## A table of surface energy, mean nearest-neighbour distance, density of states near the Fermi level and work function for films with (110) faces that contain nickel

Calculations with LDA in CP2K provide the surface energy, mean nearest-neighbour distance, density of states near the Fermi level and work function of the 7 films with (110) faces that contain nickel gathered in the table below.

| crystal | crystal structure | film | surface energy (J/m²) | mean nearest-neighbour distance (Å) | DOS within 0.2 eV of the Fermi level (states/eV per atom) | work function (eV) |
|---|---|---|---|---|---|---|
| CoNiMo2(110) | Pmmm | 8.6 Å | 3.037 | 2.5006 | 0.96 | 5.3 |
| VNi2(110) | Immm | 10.2 Å | 2.821 | 2.4060 | 0.87 | 5.1 |
| AlNi(110) | CsCl type | 16.2 Å | 1.945 | 2.4169 | 0.43 | 4.9 |
| CoNiSi4(110) | I4_1/amd | 3.8 Å | 1.888 | 2.2630 | 0.50 | 4.8 |
| NiSn(110) | Pnma | 9.6 Å | 1.577 | 2.4594 | 0.51 | 4.6 |
| NiSi(110) | Pmmn | 6.6 Å | 1.317 | 2.2803 | 0.30 | 5.0 |
| MgNi(110) | CsCl type | 12.8 Å | 1.299 | 2.5295 | 0.53 | 3.8 |

The largest work function in the table belongs to CoNiMo2(110) and the smallest to MgNi(110), the two values being 5.3 eV and 3.8 eV. The surface energy and the work function tend to go together: where the surface energy is higher, the work function is mostly larger as well. The tendency does not hold everywhere. Compared with NiSi(110), CoNiSi4(110) has the higher surface energy (1.888 J/m² against 1.317 J/m²) but a work function that is smaller, 4.8 eV against 5.0 eV. A similar surface energy does not imply a similar work function, as NiSi(110) and MgNi(110) show: their surface energies of 1.317 J/m² and 1.299 J/m² nearly coincide, while their work functions are 5.0 eV and 3.8 eV.